Calculated density and volume per atom of crystals of two elements

This table collects calculated density and volume per atom for 12 crystals of two elements, obtained with PET-MAD-S 1.6 in UPET. The mean atomic mass is not a result of the calculations but follows from the formula.

```
crystal            density (g/cm³)  volume per atom (Å³)  mean atomic mass (u)
AgAu2 (I4/mmm)                15.7                 17.66                 167.3
AgAu (NiAs type)              12.0                 21.09                 152.4
TaTe4 (P4/mcc)                 7.6                 30.29                 138.3
TiMo (Cmme)                    7.3                 16.25                  71.9
AuSi4 (Ccce)                   6.4                 16.07                  61.9
MoP2 (Cmc2_1)                  5.9                 14.82                  52.6
Al3Cu2 (I4/mmm)                5.0                 13.73                  41.6
Al5Co2 (P6_3/mmc)              4.4                 13.49                  36.1
Ca2Sn (P6_3/mmc)               3.7                 29.88                  66.3
AlN (P6_3/mmc)                 3.5                  9.80                  20.5
Li3As (Fm-3m)                  2.8                 14.32                  23.9
Si7C (Pm)                      2.5                 17.30                  26.1
```

- Of all entries, TaTe4 has the largest volume per atom (30.29 Å³) and AlN the smallest volume per atom (9.80 Å³).
- A higher mean atomic mass mostly goes with a larger volume per atom in this table.
- MoP2 and Si7C are one exception to this tendency: MoP2 has the higher mean atomic mass (52.6 u against 26.1 u), yet its volume per atom is smaller (14.82 Å³ against 17.30 Å³).
- The 3 crystals that contain aluminium have a mean volume per atom of 12.34 Å³. The others have a mean volume per atom of 19.74 Å³.